**Crystals of space group R3m that contain sulfur: calculated volume per atom, band gap and density**

The following table summarizes the volume per atom, band gap and density of 8 crystals of space group R3m that contain sulfur, as calculated with VASP at the r2SCAN level. The values of the mean atomic mass follow from the formula of each crystal and are not computed quantities.

```
crystal     volume per atom (Å³)  band gap (eV)  mean atomic mass (u)  density (g/cm³)
Mg3Pb5SeS7                23.490            0.3                 88.27             6.24
CdGeTeS                   25.442            0.3                 86.17             5.62
KTaS3                     23.444            0.8                 63.25             4.48
Ga4CdAs4S                 23.221            0.9                 72.30             5.17
NbAg3TeS3                 28.528            1.6                 80.04             4.66
Ge4SnTe2S3                24.728            0.5                 76.06             5.11
MgZn4Hg3S8                22.224            1.3                 71.50             5.34
Ni2SeS                    14.666            0.0                 57.10             6.47
```

The lowest density is obtained for KTaS3, with 4.48 g/cm³, and the highest for Ni2SeS, with 6.47 g/cm³. In most cases, the band gap is smaller where the density is higher. This tendency does not hold for MgZn4Hg3S8 and KTaS3. Although MgZn4Hg3S8 has the higher density of the two (5.34 g/cm³ against 4.48 g/cm³), its band gap, 1.3 eV, is larger than that of KTaS3, 0.8 eV.